## Crystals that contain copper and their density of states near the Fermi level, degree of spin polarisation near the Fermi level and net spin moment per atom

We calculated the density of states near the Fermi level, degree of spin polarisation near the Fermi level and net spin moment per atom of 7 crystals that contain copper with PBEsol, using Quantum ESPRESSO, and collected the results in the table. The formula alone determines the mean atomic mass, so that column is not a result of the calculations.

```
crystal   structure  DOS within 0.2 eV of the Fermi level (states/eV per atom)  degree of spin polarisation (%)  net moment per atom (μB)  mean atomic mass (u)
Co2Cu2Ru     I4/mmm                                                       0.99                            34.84                     0.641                    69
CoNi2Cu2       R-3m                                                       0.95                            64.61                     0.542                    61
CoCu3         P-6m2                                                       0.64                            48.08                     0.395                    62
CoCuPt2       P-6m2                                                       0.96                            60.28                     0.586                   128
ScTiCu2        Pmm2                                                       0.86                            24.66                     0.087                    55
TiNiCuW       F-43m                                                       1.34                             4.92                     0.101                    88
CoNi2Cu         R3m                                                       1.01                            64.91                     0.687                    60
```

In most cases a crystal with a larger net spin moment per atom than another also has a higher degree of spin polarisation near the Fermi level. Not every pair follows this. For Co2Cu2Ru and CoNi2Cu2 the net spin moment per atom is 0.641 μB and 0.542 μB, and the degree of spin polarisation near the Fermi level is 34.84 % and 64.61 %, so Co2Cu2Ru has the larger net spin moment per atom but the lower degree of spin polarisation near the Fermi level. CoNi2Cu has the largest net spin moment per atom, 0.687 μB, and ScTiCu2 the smallest, 0.087 μB.